Calculated lattice parameter a, c-axis Drude plasma energy and maximum zone-centre phonon frequency without LO shift for crystals of space group P4mm that contain iridium

Calculations with PBEsol in VASP give the lattice parameter a, c-axis Drude plasma energy and maximum zone-centre phonon frequency without LO shift shown here. The set holds 11 crystals of space group P4mm that contain iridium.

```
crystal    a (Å)  c-axis Drude plasma energy (eV)  max. phonon at Γ, no LO shift (cm⁻¹)
Al3NiPtIr   2.94                             5.09                                404.25
Al3NiAgIr   2.92                             5.83                                399.93
IrRuSiGe    2.90                             5.33                                395.79
AlCuIrRu    2.86                             3.12                                336.98
TaAlCoIr    2.85                             5.69                                351.97
AlCoIrW     2.78                             4.41                                358.46
NbPtIrRu    2.73                             3.35                                229.32
CuAgIrRu    2.72                             4.00                                254.31
CuPtIrRu    2.70                             5.04                                256.24
NiCuIrRu    2.67                             4.13                                265.07
NiCu2Ir     2.61                             3.97                                270.03
```

The highest maximum zone-centre phonon frequency without LO shift belongs to Al3NiPtIr (404.25 cm⁻¹). The lowest maximum zone-centre phonon frequency without LO shift belongs to NbPtIrRu (229.32 cm⁻¹). Look at lattice parameter a and maximum zone-centre phonon frequency without LO shift side by side. A larger lattice parameter a usually comes with a higher maximum zone-centre phonon frequency without LO shift. One exception is NbPtIrRu compared with NiCu2Ir. The lattice parameter a of NbPtIrRu is larger (2.73 Å against 2.61 Å). Its maximum zone-centre phonon frequency without LO shift, 229.32 cm⁻¹, is still lower than the 270.03 cm⁻¹ of NiCu2Ir. Look also at AlCuIrRu and AlCoIrW. With 2.86 Å, AlCuIrRu has the larger lattice parameter a of the two, while AlCoIrW has 2.78 Å. In maximum zone-centre phonon frequency without LO shift, though, AlCuIrRu comes out lower, with 336.98 cm⁻¹ against 358.46 cm⁻¹ for AlCoIrW. A mean maximum zone-centre phonon frequency without LO shift of 370.32 cm⁻¹ holds for the 5 crystals that contain aluminium. The remaining crystals average 278.46 cm⁻¹.